## Longitudinal speed of sound, Young's modulus, elastic constant C11 and Poisson's ratio for a set of crystals that contain scandium

For 9 crystals that contain scandium we computed the longitudinal speed of sound, Young's modulus, elastic constant C11 and Poisson's ratio at the PET-OMAD-S level in UPET. The results are given in the following table.

```
crystal,structure,longitudinal speed of sound (km/s),Young's modulus (GPa),C11 (GPa),Poisson's ratio
ScGaNi2,Heusler,5.20,119,170.75,0.357
Sc3Al2GaN6,R3,8.00,169,259.69,0.323
ScAl2GaN4,P3m1,8.29,200,297.36,0.310
ScRh3,Cu3Au type,5.43,216,253.02,0.310
YSc2GaN4,I4/mmm,7.99,295,328.20,0.237
YSc3Al3N7,R3m,9.38,358,424.83,0.215
Sc3AlN4,Pm-3m,10.10,398,418.61,0.190
Sc4GaN5,I4/mmm,9.04,365,402.38,0.187
Sc3SnC,Pm-3m,6.60,196,231.66,0.183
```

As a rule of thumb for this table, the higher the elastic constant C11, the higher the longitudinal speed of sound, although the trend is not strict. One exception is ScRh3 compared with Sc3SnC: ScRh3 has the higher elastic constant C11 of the two (253.02 GPa against 231.66 GPa), yet its longitudinal speed of sound is lower (5.43 km/s against 6.60 km/s). The longitudinal speed of sound is highest for Sc3AlN4 (10.10 km/s) and lowest for ScGaNi2 (5.20 km/s). The mean longitudinal speed of sound is 8.80 km/s for the group of 6 crystals that contain nitrogen, against 5.74 km/s outside that group.